For 14 crystals that contain indium, we calculate the maximum atomic spin moment, volume per atom, formation energy and band gap on the k-point mesh with PBE+U, running the calculations in VASP 6.6.1, and collect the results in the table below. Gaps under 0.1 eV are given as zero.

```
crystal             max. spin moment of an atom (μB)  volume per atom (Å³)  formation energy (eV/atom)  gap on the k-point mesh (eV)
RbInCoF6 (Imma)                                 2.79                  17.9                       -2.75                          2.35
Na2InFeF7 (Imma)                                3.77                  14.6                       -2.85                          2.03
V2Al2In2O9 (Pbam)                               1.04                  12.1                       -2.51                          1.17
V2In2Bi2O9 (Pbam)                               1.88                  15.4                       -2.00                          1.14
V2InSe2O10 (P1)                                 1.88                  15.8                       -1.58                          1.08
InCo2AsO6 (R3)                                  2.69                  10.9                       -1.60                          0.70
InCo7O12 (Im-3)                                 1.97                   9.2                       -1.26                          0.69
SrMn4InO7 (Cmc2_1)                              4.49                  14.5                       -2.07                          0.00
EuGaIn4Au (Pnma)                                6.75                  25.3                       -0.30                          0.00
GdZn2In4Cu6 (Immm)                              6.94                  16.9                       -0.16                          0.00
Eu2In8Co (P4/mmm)                               6.73                  25.2                       -0.26                          0.00
Gd2In10Ni (I4/mmm)                              6.99                  26.9                       -0.12                          0.00
Eu12InCo6 (Im-3)                                6.84                  30.6                        0.10                          0.00
ZnCr3InO8 (P6_3mc)                              2.61                  11.5                       -2.04                          0.00
```

Eu12InCo6 has the highest formation energy in the table, 0.10 eV/atom, while Na2InFeF7 has the lowest, -2.85 eV/atom. The table shows an opposing tendency: a larger band gap on the k-point mesh usually goes with a lower formation energy. The trend does not hold for V2InSe2O10 and SrMn4InO7. The band gap on the k-point mesh of V2InSe2O10 (1.08 eV) exceeds that of SrMn4InO7 (0.00 eV), while the formation energy of V2InSe2O10 (-1.58 eV/atom) is higher than the -2.07 eV/atom of SrMn4InO7. On average, the formation energy comes to -0.15 eV/atom for the 3 crystals that contain europium and to -1.72 eV/atom for the rest.

These calculations do not show whether all of these crystals can actually be made, and some of them exist only on paper.